The formation energy and band gap given here for 14 crystals that contain tellurium were obtained by calculation, using HSE06 as implemented in VASP 6.6.1. Unlike the other columns, the mean atomic mass was not calculated but taken from the formula of each crystal.

| crystal | structure | mean atomic mass (u) | formation energy (eV/atom) | band gap (eV) |
|---|---|---|---|---|
| KLiMgTe2 | I-4m2 | 65.1 | -1.1689 | 3.003 |
| KLiCdTe2 | I-4m2 | 82.7 | -0.9815 | 2.186 |
| MgZnTe2 | I-42d | 86.2 | -0.8125 | 2.675 |
| Zn2TeSe | P-4m2 | 84.3 | -0.7202 | 1.972 |
| Lu4GeSnTe2 | I-4 | 143.3 | -0.6390 | 0.787 |
| Ga2Ag2TeSe3 | C2 | 90.0 | -0.5298 | 1.333 |
| Pb2TeSe | C2/m | 155.2 | -0.5272 | 0.991 |
| InAgTeSe | Pc | 107.3 | -0.4716 | 0.655 |
| Cd3PbTe4 | P-43m | 131.9 | -0.4662 | 1.076 |
| MgAg2SnTe4 | Aem2 | 108.6 | -0.4299 | 0.832 |
| NbAg3Te3Se | Ima2 | 109.8 | -0.4143 | 1.782 |
| ZnPb4Te5 | C2/m | 153.2 | -0.4029 | 0.344 |
| Ag2HgSiTeSe3 | Cm | 101.1 | -0.3195 | 0.801 |
| CdAg2GeTe4 | I-42m | 113.9 | -0.2670 | 0.570 |

In most cases, a crystal whose band gap is larger has a formation energy that is lower, although there are exceptions. NbAg3Te3Se and Lu4GeSnTe2 go against this tendency. The band gap of NbAg3Te3Se (1.782 eV) is larger than that of Lu4GeSnTe2 (0.787 eV), yet its formation energy (-0.4143 eV/atom) is higher than the formation energy of Lu4GeSnTe2 (-0.6390 eV/atom).